Listed are 11 crystals that contain caesium with their effective hole mass and band gap, as calculated with r2SCAN in VASP. Structures had previously been relaxed with PBE. Mean atomic masses derive from the formulas, not from the calculations.

```
crystal              mean atomic mass (u)  hole mass (mₑ)  band gap (eV)
Cs2BiAsO4 (C2)                       76.7            3.46          2.636
Cs2BiSbO4 (C2)                       82.6            3.37          2.597
CsRbNa4B2O6 (Pmm2)                   30.6            2.73          3.718
CsLiTa2O6 (Pmm2)                     59.8            1.47          3.226
CsRbScInF6 (F-43m)                   49.2            1.32          4.362
Cs2LaLuS4 (C2/m)                     88.5            0.81          2.631
Cs2MnSnTe4 (Fddd)                   118.7            0.47          0.974
CsKAgSbCl6 (F-43m)                   61.4            0.42          1.657
CsPbBr2Cl (P4/mmm)                  107.1            0.20          2.071
Cs2Sn2Br3Cl3 (Pmmm)                  84.9            0.09          0.792
Cs2Sn2Br3Cl3 (P4mm)                  84.9            0.09          0.864
```

The band gap of Cs2BiAsO4 (2.636 eV) is close to that of Cs2LaLuS4 (2.631 eV), while the effective hole mass is 3.46 mₑ and 0.81 mₑ respectively. The effective hole mass broadly follows the band gap: crystals whose band gap is larger mostly have a larger effective hole mass. The tendency does not hold for CsRbScInF6 and Cs2BiAsO4: the band gap of CsRbScInF6 is larger (4.362 eV against 2.636 eV), while its effective hole mass is smaller (1.32 mₑ against 3.46 mₑ). A second deviation occurs between CsLiTa2O6 and Cs2BiSbO4, where the larger band gap belongs to CsLiTa2O6 (3.226 eV against 2.597 eV) but the effective hole mass of CsLiTa2O6, 1.47 mₑ, is smaller than that of Cs2BiSbO4, 3.37 mₑ. The mean effective hole mass is 2.76 mₑ for the 4 crystals that contain oxygen and 0.49 mₑ for the remainder.